The following table contains band gap, Young's modulus and formation energy for 8 crystals of three elements. The values were calculated with GPAW at the PBEsol level.

```
crystal	band gap (eV)	Young's modulus (GPa)	formation energy (eV/atom)
Sc3SnB (Pm-3m)	0.0	173	-0.64
Ca3BiN (Pm-3m)	0.3	118	-1.10
AlIn2P3 (I-4m2)	1.3	93	-0.33
GeSnTe2 (P4/mmm)	0.0	92	-0.16
In3AsP2 (Imm2)	0.2	80	-0.21
GaIn4Sb5 (Imm2)	0.0	58	-0.09
Ba3GeSe4 (Pm-3m)	0.9	57	-1.44
KZnBi (P4/nmm)	0.0	28	-0.25
```

The highest Young's modulus in the table is found for Sc3SnB (173 GPa), the lowest for KZnBi (28 GPa). The Young's modulus and the formation energy do not appear to be related in any clear way here.